### Volume per atom, density and effective hole mass of crystals of space group R3m that contain sulfur

This table covers 9 crystals of space group R3m that contain sulfur. It shows the volume per atom, density and effective hole mass of each. The values were computed with PBEsol, using VASP 6.6.1.

```
crystal     volume per atom (Å³)  density (g/cm³)  hole mass (mₑ)
MgZn4Hg3S8                 21.83              5.4           0.276
Cd7Se3S4                   26.24              5.2           0.266
Zn2Cd2SeS3                 22.69              4.9           0.303
Zn5CdS6                    20.09              4.4           0.546
Cs4SnTe3S                  45.57              4.3           1.686
MgZn4Se2S3                 21.15              4.2           0.355
Na2Cd3SeS3                 25.31              4.1           0.439
Mg2Zn3S5                   20.50              3.3           0.513
CuCSN                      16.64              3.0           0.642
```

The highest density belongs to MgZn4Hg3S8, with 5.4 g/cm³. The lowest belongs to CuCSN, with 3.0 g/cm³. Crystals with a higher density mostly have a smaller effective hole mass. This is a tendency, not a strict rule.

Compare Cs4SnTe3S with Mg2Zn3S5. The density is higher for Cs4SnTe3S, at 4.3 g/cm³ against 3.3 g/cm³. The effective hole mass of Cs4SnTe3S, 1.686 mₑ, is nevertheless larger than that of Mg2Zn3S5, 0.513 mₑ. Compare also Zn5CdS6 with MgZn4Se2S3. The density is higher for Zn5CdS6, at 4.4 g/cm³ against 4.2 g/cm³. The effective hole mass does not follow. For Zn5CdS6 it is 0.546 mₑ, and for MgZn4Se2S3 it is 0.355 mₑ, so it is larger for Zn5CdS6.